The following table contains the volume per atom, density and density of states near the Fermi level of 10 crystals that contain cobalt. None of the values are measured. They were obtained from calculations with PBEsol in SIESTA 5.4.2. While the other quantities were calculated, the mean atomic mass is obtained simply from the formula.

```
crystal	volume per atom (Å³)	mean atomic mass (u)	density (g/cm³)	DOS within 0.2 eV of the Fermi level (states/eV per atom)
CoAuPb4 (I422)	23.3	180.78	12.86	0.809
BaCo2Bi2O (P4/mmm)	21.5	114.86	8.88	1.041
Nb6CoCu (Pm-3)	16.0	84.99	8.80	0.929
CoNiAs2 (P-3m1)	13.8	66.87	8.07	0.667
CoPdSi (half-Heusler)	13.5	64.48	7.95	0.615
ZrTiCo2Si4 (Pm)	13.4	46.16	5.74	0.515
Co2RuSi6 (P-3m1)	13.4	43.05	5.35	0.357
MnCoNiPt (Pmmm)	11.9	91.91	12.82	1.199
CdCoO2 (P4/mmm)	11.4	50.84	7.44	1.192
LaCoO3 (R-3c)	10.9	49.17	7.51	0.673
```

A higher density usually goes together with a higher mean atomic mass in this table. Not every pair follows this rule. With 12.82 g/cm³ against 8.88 g/cm³, MnCoNiPt has a higher density than BaCo2Bi2O, but its mean atomic mass is lower: 91.91 u compared with 114.86 u. Despite its heavier atoms, BaCo2Bi2O has the lower density. Each atom of BaCo2Bi2O takes up 21.5 Å³, while each atom of MnCoNiPt takes up 11.9 Å³, and this difference accounts for the result. In this set, CoAuPb4 stands at the top in density, with 12.86 g/cm³, and Co2RuSi6 at the bottom, with 5.35 g/cm³.